**Calculated density of states near the Fermi level and maximum atomic spin moment of zinc-doped crystals that contain iron**

Calculations with r2SCAN+rVV10 in the unnamed plane-wave code supply the density of states near the Fermi level and maximum atomic spin moment of 6 zinc-doped crystals that contain iron, and these values make up the table below.

```
crystal   crystal structure                      defect  DOS within 0.4 eV of the Fermi level (states/eV per atom)  max. spin moment of an atom (μB)
FeNi3            Cu3Au type  Zn-doped, cell of 32 atoms                                                       0.56                               3.2
FeCo2Si             Heusler  Zn-doped, cell of 32 atoms                                                       0.41                               3.1
Fe4Co3Ni              Im-3m  Zn-doped, cell of 32 atoms                                                       0.62                               3.1
AlFeCo2             Heusler  Zn-doped, cell of 32 atoms                                                       0.45                               2.9
Fe                      fcc  Zn-doped, cell of 27 atoms                                                       0.82                               2.9
GaFe3            Cu3Au type  Zn-doped, cell of 32 atoms                                                       0.47                               2.6
```

No consistent connection between the density of states near the Fermi level and the maximum atomic spin moment can be discerned in these data. Among these crystals, Zn-doped FeNi3 has the largest maximum atomic spin moment and Zn-doped GaFe3 the smallest.